# Films that contain cobalt: maximum atomic spin moment and density of states near the Fermi level

The maximum atomic spin moment and density of states near the Fermi level given here for 14 films that contain cobalt are computed values. They come from optB88-vdW calculations carried out with SIESTA 5.4.2. All calculations start from structures that PBEsol had already relaxed.

| crystal | crystal structure | film | max. spin moment of an atom (μB) | DOS within 0.2 eV of the Fermi level (states/eV per atom) |
|---|---|---|---|---|
| MnFeCo4(001) | – | 8 Å, Mn at the surface | 3.3 | 1.16 |
| CdCoIrSi(110) | P4mm | 4.0 Å | 1.3 | 1.13 |
| CoRuSi2(100) | P2_1 | 4.6 Å | 0.0 | 0.93 |
| MnCo3Ru2(001) | – | 12 Å, Mn at the surface | 3.3 | 1.45 |
| FeCo4Ru(001) | – | 8 Å, Ru at the surface | 2.3 | 1.19 |
| CoRu(001) | – | 12 Å, Ru at the surface | 1.2 | 1.49 |
| Co2B(101) | I4/mcm | 6.4 Å | 1.2 | 1.24 |
| Fe2CoPd(001) | Cmcm | 6.1 Å | 3.0 | 1.06 |
| CoNiCu(100) | Imm2 | 4.9 Å | 1.8 | 1.35 |
| AlCo3Ru2(001) | – | 12 Å, Al at the surface | 1.0 | 1.37 |
| CrCo2Si(110) | Heusler | 7.9 Å | 2.6 | 1.01 |
| CoPd(110) | Pmmm | 8.5 Å | 1.9 | 0.99 |
| FeCo2(001) | – | 8 Å, Fe at the surface | 2.8 | 1.04 |
| CoNi2(0001) | – | 12 Å, Ni at the surface | 1.7 | 1.28 |

Splitting the table helps here. The 4 crystals that contain iron average 2.8 μB in maximum atomic spin moment, and the rest average 1.6 μB. Within this set, the density of states near the Fermi level does not follow the maximum atomic spin moment in any evident way.